# Computed mean nearest-neighbour distance and minimum direct gap across crystals of space group Pnma

Calculated mean nearest-neighbour distance and minimum direct gap are given for 9 crystals of space group Pnma, using r2SCAN as implemented in VASP. The mean atomic mass is not a calculated result but follows from the formula.

| crystal | mean nearest-neighbour distance (Å) | minimum direct gap (eV) | mean atomic mass (u) |
|---|---|---|---|
| TlAgTe | 2.9975 | 1.0 | 146.62 |
| InCdBr3 | 2.8375 | 2.6 | 93.39 |
| MgInBr3 | 2.7467 | 2.6 | 75.77 |
| Na2ZnBr4 | 2.5596 | 4.5 | 61.57 |
| LuGaO3 | 2.0221 | 4.6 | 58.54 |
| MgCuP | 2.4552 | 1.1 | 39.61 |
| ScGaO3 | 1.9874 | 5.1 | 32.54 |
| SrH2 | 2.4742 | 4.3 | 29.88 |
| LiO | 1.7584 | 3.5 | 11.47 |

The data show a tendency for mean atomic mass to be higher where mean nearest-neighbour distance is larger. For SrH2 and LuGaO3, the trend is reversed: 2.4742 Å against 2.0221 Å in mean nearest-neighbour distance, but 29.88 u against 58.54 u in mean atomic mass, so the mean atomic mass of SrH2 is lower. We find the smallest mean nearest-neighbour distance for LiO, 1.7584 Å, and the largest for TlAgTe, 2.9975 Å.